This table contains the Debye temperature and mean nearest-neighbour distance of 7 crystals of space group P1. All values were obtained from calculations with PET-OMAD-S in UPET.

| crystal | elastic Debye temperature (K) | mean nearest-neighbour distance (Å) |
|---|---|---|
| Mg3ZnSi4N8 | 814.2 | 1.824 |
| Si22GeSn | 500.6 | 2.357 |
| Zn2SnPbSb2As2 | 192.0 | 2.559 |
| ScAlGaBP4 | 381.2 | 2.187 |
| Cd2SiGeAs3P | 284.1 | 2.381 |
| LiZnPTe3Se | 154.0 | 2.422 |
| Zn4Cd6Te3SeS6 | 226.8 | 2.455 |

The highest Debye temperature in the table belongs to Mg3ZnSi4N8, at 814.2 K, while the lowest is that of LiZnPTe3Se, at 154.0 K. A tendency can be observed for the Debye temperature to be lower in crystals whose mean nearest-neighbour distance is larger, though not without exceptions. Si22GeSn departs from this tendency: its mean nearest-neighbour distance is larger than that of ScAlGaBP4 (2.357 Å against 2.187 Å), yet its Debye temperature is higher (500.6 K against 381.2 K). The mean Debye temperature is 533.0 K for the 3 crystals that contain silicon and 238.5 K for those that do not.